## Density, shear modulus and mean nearest-neighbour distance computed for crystals that contain indium

The table lists 15 crystals that contain indium with their density, shear modulus and mean nearest-neighbour distance. Every value comes from my PBE calculations in the unnamed code.

```
crystal               density (g/cm³)  shear modulus (GPa)  mean nearest-neighbour distance (Å)
ZrIn3N4 (Pm-3m)                   7.7                 64.7                                 2.36
Al2Ga3InN6 (P-4m2)                5.3                 93.9                                 1.96
In5AsN4 (Imm2)                    6.4                 40.7                                 2.24
AlInAs2 (P-4m2)                   4.6                 31.6                                 2.54
YAlInN3 (Cm)                      5.2                 52.2                                 2.03
In5AsP4 (R3m)                     4.7                 29.9                                 2.59
In6BiSb5 (P-4m2)                  5.6                 18.2                                 2.88
In2SiGeO7 (Imma)                  6.4                 81.2                                 1.91
In3AsP2 (I-4m2)                   4.8                 28.6                                 2.60
Y2AlIn5 (I4/mmm)                  6.7                 26.1                                 3.24
Al3In3Bi3AsP2 (Cm)                5.5                 23.6                                 2.55
Ga3InCd2O8 (R-3m)                 6.4                 52.3                                 2.07
Al3In3Bi3As2P (Cm)                5.5                 23.1                                 2.57
Al3In3Sb2AsP3 (P31m)              4.3                 28.2                                 2.55
In5Sb4As (Imm2)                   5.4                 20.1                                 2.80
```

Where the shear modulus is higher, the mean nearest-neighbour distance is mostly smaller. In3AsP2 and Al3In3Bi3AsP2 don't fit the trend. Although In3AsP2 has the higher shear modulus (28.6 GPa versus 23.6 GPa), its mean nearest-neighbour distance is larger: 2.60 Å against 2.55 Å. A further case is ZrIn3N4 compared with YAlInN3. With 64.7 GPa against 52.2 GPa, ZrIn3N4 has a higher shear modulus, though its mean nearest-neighbour distance is larger, at 2.36 Å for ZrIn3N4 and 2.03 Å for YAlInN3. I get the highest shear modulus for Al2Ga3InN6 (93.9 GPa) and the lowest shear modulus for In6BiSb5 (18.2 GPa). With PBE, calculated volumes usually come out slightly too large, so the densities are slightly too low.